We calculated the shear modulus, density and bulk modulus of 9 crystals that contain niobium with MACE-MPA-0. The calculations were run in MACE 0.3.16, and the results are collected in the table below.

| crystal | structure | shear modulus (GPa) | density (g/cm³) | bulk modulus (GPa) |
|---|---|---|---|---|
| Ta2NbN5 | Cmc2_1 | 78 | 8.385 | 211.54 |
| ZrNb2Pb3O9 | Pm | 36 | 7.925 | 102.27 |
| Nb6ZnSn | Pm-3 | 56 | 8.454 | 113.56 |
| Ta3Nb3As4C2 | P-3m1 | 48 | 10.220 | 175.93 |
| Nb3CoNi7 | Cm | 94 | 8.889 | 215.48 |
| HfNb2O6 | C222 | 10 | 3.463 | 50.27 |
| NbPtSi | half-Heusler | 19 | 9.817 | 184.42 |
| LiNbO3 | cubic perovskite | 82 | 3.852 | 177.39 |
| NbAlFe2 | Heusler | 128 | 7.394 | 231.27 |

Sorting the table by the bulk modulus leaves the density without any clear pattern.